## Overview of change in volume per atom, substitution energy, distance to the site's neighbours and density of states near the Fermi level in aluminium-doped crystals

Below are the change in volume per atom, substitution energy, distance to the site's neighbours and density of states near the Fermi level of 18 aluminium-doped crystals. All values were calculated with PBEsol using the unnamed code.

```
crystal      crystal structure                      defect  change in volume (%)  substitution energy (eV)  mean distance to neighbours (Å)  DOS within 0.4 eV of the Fermi level (states/eV per atom)
Ti4Si5Ge3                   C2  Al-doped, cell of 36 atoms                   0.2                       0.2                           2.7015                                                        0.4
Si3Sn                     R-3m  Al-doped, cell of 32 atoms                  -1.2                       0.0                           2.4266                                                        0.1
La2AuPt3Si4                 C2  Al-doped, cell of 30 atoms                   0.5                      -0.1                           2.4980                                                        0.4
Mo3Si5Ge                  Fmm2  Al-doped, cell of 27 atoms                   0.6                       0.3                           2.6492                                                        0.2
InNi                 CsCl type  Al-doped, cell of 32 atoms                  -1.2                      -0.8                           2.5556                                                        0.5
Ni2Si3                P6_3/mmc  Al-doped, cell of 30 atoms                   2.4                       1.9                           2.5033                                                        0.3
Ti2GaN                P6_3/mmc  Al-doped, cell of 32 atoms                   0.2                       0.2                           2.8760                                                        0.4
CoCuSi2                 Pmc2_1  Al-doped, cell of 32 atoms                   2.5                       2.5                           2.5012                                                        0.4
WMoSi4C6                  P3m1  Al-doped, cell of 48 atoms                   0.7                       0.7                           1.9951                                                        0.3
CoNi2S4                 spinel  Al-doped, cell of 28 atoms                   3.2                      -0.2                           2.2439                                                        0.5
In3Ni5AgAu7               Amm2  Al-doped, cell of 32 atoms                  -1.3                      -0.7                           2.7966                                                        0.6
Si5Sn3                      P1  Al-doped, cell of 32 atoms                   0.2                      -0.4                           2.5585                                                        0.1
Y5Si3                 P6_3/mcm  Al-doped, cell of 32 atoms                   0.9                       1.4                           3.1959                                                        0.7
VCo4Ni3Si4                  Pm  Al-doped, cell of 24 atoms                   1.8                       0.6                           2.5897                                                        0.8
GaInSb2                     Cm  Al-doped, cell of 32 atoms                   0.0                       0.1                           2.9102                                                        0.4
CoSi2                 fluorite  Al-doped, cell of 24 atoms                   1.0                       0.4                           2.3591                                                        0.4
ThCoSn                   P-62m  Al-doped, cell of 27 atoms                  -1.0                       0.1                           2.9935                                                        0.5
Fe5SiB2                 I4/mcm  Al-doped, cell of 32 atoms                   0.8                       1.2                           2.4080                                                        0.9
```

The table shows a tendency for a larger change in volume per atom to go along with a higher substitution energy. Compared with Al-doped Mo3Si5Ge, Al-doped CoNi2S4 has the larger change in volume per atom (3.2 % against 0.6 %), yet its substitution energy, at -0.2 eV against 0.3 eV, is lower. Of the crystals in the table, 3 contain indium. Their mean change in volume per atom is -0.8 %, while the remaining ones average 0.9 %.